# A comparison of crystals of space group Cm that contain antimony by lattice parameter b, lattice parameter c, volume per atom and formation energy

My calculations with PBEsol in the unnamed code gave the lattice parameter b, lattice parameter c, volume per atom and formation energy of the 7 crystals of space group Cm that contain antimony shown in the table.

```
crystal          b (Å)  c (Å)  volume per atom (Å³)  formation energy (eV/atom)
Sr2MgCd3Bi2Sb2  4.7497   8.21                  30.5                      −0.503
Sr2Mg3CdBi2Sb2  4.7412   8.20                  30.4                      −0.629
In6Bi2Sb3P      4.5800   7.92                  34.0                      −0.020
In6Sb3As2P      4.4308   7.68                  30.8                      −0.106
AlGaInSb3       4.4271   6.26                  30.6                      −0.098
In6Sb3PN2       4.1090   7.20                  26.0                       0.219
AlSb            3.1560   7.43                  24.3                       0.136
```

In general I found that a larger lattice parameter c goes together with a larger lattice parameter b, but not in every case. I noticed at least one case that does not fit. With 7.43 Å, the lattice parameter c of AlSb is larger than the 6.26 Å of AlGaInSb3, but the lattice parameter b of AlSb is smaller, at 3.1560 Å against 4.4271 Å. These results do not show that each crystal can be made. Some of them exist only on paper.